### Point defects in crystals that contain zinc compared by maximum gap near the Fermi level and change in volume per atom

The table below lists 9 point defects in crystals that contain zinc with their maximum gap near the Fermi level and change in volume per atom, all of them calculated with PBEsol in the unnamed plane-wave code.

```
crystal    crystal structure                                           defect  max. gap near the Fermi level (eV)  change in volume (%)
ZnS                   P6_3mc                       As-doped, cell of 32 atoms                                1.20                 1.934
K4ZnP2                  R-3m                       Ba-doped, cell of 28 atoms                                0.94                -0.005
Zn2PN3                Cmc2_1                                           25% Hg                                1.51                 6.354
Zn3HgS4                   Pm  16.7% Al, +2% biaxial strain in the (010) plane                                0.74                 0.927
Zn3CdSeS3                 Cm                                          16.7% P                                0.68                -0.030
ZnO              zinc blende                       Pb-doped, cell of 32 atoms                                1.27                 3.563
Mg3Zn2O5              I4/mmm                       Bi-doped, cell of 50 atoms                                1.69                 4.874
ZnSnF6                   R-3                       Pb-doped, cell of 32 atoms                                2.76                 1.045
MgZnO2                Pmn2_1                       Ag-doped, cell of 32 atoms                                1.24                 1.873
```

Pb-doped ZnSnF6 comes out with the largest maximum gap near the Fermi level in the table, 2.76 eV, while Zn3CdSeS3 with 16.7% P has the smallest, 0.68 eV. The maximum gap near the Fermi level and the change in volume per atom go the same way on the whole, in that the larger the one, the larger the other, as a rule rather than without fail.

An exception is Pb-doped ZnSnF6: its maximum gap near the Fermi level is larger than that of Pb-doped ZnO (2.76 eV against 1.27 eV), yet its change in volume per atom is smaller (1.045 % against 3.563 %). Of the crystals here, 3 contain sulfur. Their mean maximum gap near the Fermi level is 0.87 eV, against 1.57 eV for the others.